## Table of calculated formation energy, minimum optical phonon frequency, maximum zone-centre phonon frequency without LO shift and density for crystals of space group P4/nmm

The formation energy, minimum optical phonon frequency, maximum zone-centre phonon frequency without LO shift and density reported here for 8 crystals of space group P4/nmm are calculated values. They were obtained with UPET 0.3.1, using PET-MAD-S 1.6+D3(BJ).

\begin{tabular}{lrrrr}
\hline
crystal & formation energy (eV/atom) & min. optical phonon at Γ (cm⁻¹) & max. phonon at Γ, no LO shift (cm⁻¹) & density (g/cm³) \\
\hline
SrPbF4 & -3.339 & -36.4 & 450 & 6.4 \\
BaBiS2F & -2.074 & -98.5 & 377 & 5.8 \\
SrPbH4 & -0.159 & -282.5 & 1212 & 5.7 \\
CuBr & -0.428 & 42.4 & 171 & 5.6 \\
SrPbBr4 & -1.763 & -48.2 & 171 & 5.3 \\
SrPbCl4 & -2.035 & -58.2 & 263 & 4.4 \\
CaGeF4 & -3.169 & -134.0 & 531 & 4.0 \\
KNaSe & -1.292 & 83.7 & 203 & 2.6 \\
\hline
\end{tabular}

The highest minimum optical phonon frequency in the table is found for KNaSe, at 83.7 cm⁻¹, and the lowest for SrPbH4, at -282.5 cm⁻¹. In general, a higher minimum optical phonon frequency is accompanied by a lower maximum zone-centre phonon frequency without LO shift. An exception to this trend is SrPbF4: its minimum optical phonon frequency is higher than that of SrPbCl4 (-36.4 cm⁻¹ vs -58.2 cm⁻¹), yet its maximum zone-centre phonon frequency without LO shift is higher (450 cm⁻¹ vs 263 cm⁻¹). Descending the group in the series SrPbF4 -36.4 cm⁻¹, SrPbCl4 -58.2 cm⁻¹, SrPbBr4 -48.2 cm⁻¹ does not change the minimum optical phonon frequency in a consistent direction.

In the table of phonon frequencies, negative values denote imaginary frequencies, which indicate that the structure is not stable in this form.